### Summary of computed volume per atom and formation energy for crystals that contain carbon

For 10 crystals that contain carbon, the volume per atom and formation energy were calculated with PBEsol using the unnamed code. The results are given in the table below. The values of mean atomic mass were taken from the formulas and were not part of the computed results.

| crystal | mean atomic mass (u) | volume per atom (Å³) | formation energy (eV/atom) |
|---|---|---|---|
| SiGe2SnC4 (I2_12_12_1) | 43 | 12.4 | 0.341 |
| GaIn3C6N12 (R3) | 30 | 13.4 | 0.015 |
| W2C (Pbcn) | 127 | 12.3 | −0.100 |
| NbVC (P3m1) | 52 | 12.3 | −0.485 |
| Ta5NbC6 (P-3m1) | 89 | 11.0 | −0.677 |
| ZnAlC (half-Heusler) | 35 | 12.0 | 0.798 |
| Si3C2 (Cm) | 22 | 11.9 | 0.069 |
| Hf2Ti2NbC3N2 (Imm2) | 61 | 10.8 | −1.264 |
| Ta3Nb4VC5N3 (Cm) | 67 | 10.8 | −0.641 |
| TiC3O8 (C2) | 18 | 8.8 | −1.471 |

In most cases, a larger volume per atom was accompanied by a higher formation energy. An exception was GaIn3C6N12, whose volume per atom of 13.4 Å³ exceeded the 12.0 Å³ of ZnAlC, while its formation energy of 0.015 eV/atom was lower than the 0.798 eV/atom of ZnAlC. The largest volume per atom in the set belonged to GaIn3C6N12, at 13.4 Å³, while TiC3O8 had the smallest volume per atom, at 8.8 Å³.